## Crystals of space group Imm2 compared by volume per atom and density

The rows hold 8 crystals of space group Imm2. Their volume per atom and density are calculated values, obtained with MACE-MPA-0 in MACE. The mean atomic mass was not computed. It is read off the chemical formula.

<table>
<tr><th>crystal</th><th>volume per atom (Å³)</th><th>mean atomic mass (u)</th><th>density (g/cm³)</th></tr>
<tr><td>Zn2SiH2O5</td><td>12.0</td><td>24</td><td>3.34</td></tr>
<tr><td>In3Sb2P</td><td>32.5</td><td>103</td><td>5.27</td></tr>
<tr><td>In2GeTe2S2</td><td>27.0</td><td>89</td><td>5.46</td></tr>
<tr><td>TiSnAs2Te2</td><td>25.1</td><td>95</td><td>6.31</td></tr>
<tr><td>GaIn2N3</td><td>14.5</td><td>57</td><td>6.50</td></tr>
<tr><td>Ga3Bi2As</td><td>29.5</td><td>117</td><td>6.58</td></tr>
<tr><td>FeCoNi</td><td>11.3</td><td>58</td><td>8.52</td></tr>
<tr><td>TaNb3N4</td><td>10.9</td><td>64</td><td>9.86</td></tr>
</table>

At the top for volume per atom stands In3Sb2P, with 32.5 Å³. At the bottom stands TaNb3N4, with 10.9 Å³. Where the mean atomic mass is higher, the volume per atom is mostly larger too. TaNb3N4 breaks the tendency. With 64 u, its mean atomic mass is higher than the 24 u of Zn2SiH2O5. Its volume per atom of 10.9 Å³ is smaller than the 12.0 Å³ of Zn2SiH2O5.